The following values of change in volume per atom, distance to the site's neighbours, density of states near the Fermi level and maximum atomic spin moment were calculated for 11 point defects in crystals that contain nickel with PBEsol, using the unnamed code.

```
crystal      crystal structure                                                             defect  change in volume (%)  mean distance to neighbours (Å)  DOS within 0.4 eV of the Fermi level (states/eV per atom)  max. spin moment of an atom (μB)
Fe3Ni5PdPt3               Pmmm                                                             10% Cu                 0.384                            2.559                                                      0.959                              3.08
Fe4Ni7Pt5                 Cmm2                                                             20% Ir                -0.639                            2.574                                                      0.990                              3.03
MnFeCo2Ni4                Pmm2                                                           12.5% Cu                 0.405                            2.487                                                      0.975                              3.02
FeNi3               Cu3Au type                                         Si-doped, cell of 32 atoms                 0.309                            2.471                                                      0.944                              2.89
FeCo4Ni4                I4/mmm                                         Pt-doped, cell of 27 atoms                 2.045                            2.512                                                      1.102                              2.62
Fe6Co3Ni2Pd               Cmmm                                                           8.33% Ru                 0.251                            2.508                                                      1.102                              2.61
Fe8CoNi7                  P2/m                                                           14.3% Cu                 0.607                            2.488                                                      0.860                              2.54
Al2NiO4                 spinel                                         Zn-doped, cell of 28 atoms                 0.224                            1.945                                                      0.338                              1.54
NiPd                      C2/m                                                           12.5% Ag                 3.083                            2.661                                                      1.400                              0.83
CdNi2O4                 I4_1/a                                         Li-doped, cell of 28 atoms                -3.185                            2.029                                                      0.398                              0.66
CoNi3Si4                    Pm  Mn-doped, +2% biaxial strain in the (100) plane, cell of 32 atoms                 0.233                            2.478                                                      0.326                              0.60
```

At 1.400 states/eV per atom, the density of states near the Fermi level of NiPd with 12.5% Ag is the highest in the set. That of Mn-doped CoNi3Si4, 0.326 states/eV per atom, is the lowest. The density of states near the Fermi level is mostly higher where the distance to the site's neighbours is larger, though not in every case. The tendency does not hold for Fe3Ni5PdPt3 with 10% Cu and Fe6Co3Ni2Pd with 8.33% Ru. Although Fe3Ni5PdPt3 with 10% Cu has the larger distance to the site's neighbours, 2.559 Å compared with 2.508 Å, its density of states near the Fermi level of 0.959 states/eV per atom is lower than the 1.102 states/eV per atom of Fe6Co3Ni2Pd with 8.33% Ru. The 3 crystals that contain palladium have a mean density of states near the Fermi level of 1.154 states/eV per atom, the others one of 0.742 states/eV per atom.